**Change in volume per atom and distance to the site's neighbours of iodine-doped crystals**

The change in volume per atom and distance to the site's neighbours of 7 iodine-doped crystals in this table come from PET-OMat-S+D3(BJ) calculations in UPET 0.3.1.

<table>
<tr><th>crystal</th><th>crystal structure</th><th>defect</th><th>change in volume (%)</th><th>mean distance to neighbours (Å)</th></tr>
<tr><td>W2TeSe3</td><td>P3m1</td><td>I-doped, cell of 36 atoms</td><td>0.17</td><td>2.7278</td></tr>
<tr><td>ZrSeS</td><td>P3m1</td><td>I-doped, cell of 27 atoms</td><td>1.06</td><td>2.9606</td></tr>
<tr><td>Ga2SeS</td><td>P3m1</td><td>I-doped, cell of 32 atoms</td><td>1.62</td><td>2.7448</td></tr>
<tr><td>Al2Se3</td><td>Cc</td><td>I-doped, cell of 30 atoms</td><td>1.04</td><td>2.6268</td></tr>
<tr><td>Sb2AsS2</td><td>C2/m</td><td>I-doped, cell of 30 atoms</td><td>3.15</td><td>2.9660</td></tr>
<tr><td>WMo3Se7S</td><td>P3m1</td><td>I-doped, cell of 36 atoms</td><td>1.16</td><td>2.7342</td></tr>
<tr><td>WSe2</td><td>P6_3/mmc</td><td>I-doped, cell of 24 atoms</td><td>1.85</td><td>2.7342</td></tr>
</table>

Crystals with a larger change in volume per atom mostly have a larger distance to the site's neighbours as well. The trend fails for I-doped WSe2 against I-doped ZrSeS. Change in volume per atom: 1.85 % and 1.06 %. Distance to the site's neighbours: 2.7342 Å and 2.9606 Å. So I-doped WSe2 has the larger change in volume per atom, yet its distance to the site's neighbours is smaller. The change in volume per atom is largest for I-doped Sb2AsS2, at 3.15 %, and smallest for I-doped W2TeSe3, at 0.17 %.